I ran PET-MAD-S 1.6+D3(BJ) calculations in UPET 0.3.1 for 11 crystals that contain potassium, and the table gives the resulting Debye temperature and longitudinal speed of sound. I took the mean atomic mass directly from the formula, as it did not come out of the calculations.

```
crystal,elastic Debye temperature (K),longitudinal speed of sound (km/s),mean atomic mass (u)
K4AgAuP2 (C2/m),202.21,3.36,65.40
RbK5F6 (C2/m),329.86,4.70,32.91
Rb2KF3 (C2/c),258.24,3.96,44.50
Rb5KF6 (C2/m),241.03,3.79,48.37
K4Ag2BiAs (Amm2),146.44,2.73,82.00
KNaSe (P4/nmm),219.71,3.78,47.02
CsK2P (Heusler),173.43,3.20,60.52
KSbS2 (R-3m),297.40,4.59,56.24
KHgSb (P6_3/mmc),176.31,2.87,120.48
K2Ca2BrCl5 (Cmmm),189.16,3.95,41.55
KCoO2 (R-3m),632.33,7.31,32.51
```

The lowest Debye temperature belonged to K4Ag2BiAs (146.44 K) and the highest Debye temperature to KCoO2 (632.33 K). There was a general tendency for a higher longitudinal speed of sound to go with a higher Debye temperature. This did not hold for K2Ca2BrCl5 compared with KNaSe. With a higher longitudinal speed of sound of 3.95 km/s against 3.78 km/s, K2Ca2BrCl5 still had a lower Debye temperature, 189.16 K against 219.71 K.